## Effective electron mass, density and effective hole mass of crystals that contain phosphorus

For this exercise we computed the effective electron mass, density and effective hole mass of 8 crystals that contain phosphorus with PBE+D3(BJ), using GPAW 26.7.0, and collected the results in the following table.

\begin{tabular}{lrrrr}
\hline
crystal & structure & electron mass (mₑ) & density (g/cm³) & hole mass (mₑ) \\
\hline
ScAgP2S6 & P-31c & 2.4 & 3.3 & 1.61 \\
LiYPCl & R3m & 0.8 & 3.2 & 1.60 \\
AlPSe2S2 & P-4 & 0.8 & 3.1 & 0.96 \\
Al4SbAsP2 & Pmm2 & 0.3 & 3.3 & 0.37 \\
Ge2AsP & Cm & 0.1 & 4.9 & 0.31 \\
Zn2PI & P3m1 & 0.2 & 4.8 & 0.25 \\
Al2Ga2AsP3 & Pm & 0.4 & 3.6 & 0.23 \\
AlGa6InAs4P4 & P1 & 0.1 & 4.6 & 0.14 \\
\hline
\end{tabular}

As a rule, though not without exceptions, the crystals whose density is higher are those whose effective electron mass is smaller. You can see an exception in ScAgP2S6 and LiYPCl: ScAgP2S6 has the higher density of the two, 3.3 g/cm³ compared with 3.2 g/cm³, and still its effective electron mass (2.4 mₑ) is larger than that of LiYPCl (0.8 mₑ). The density is highest for Ge2AsP, at 4.9 g/cm³, and lowest for AlPSe2S2, at 3.1 g/cm³.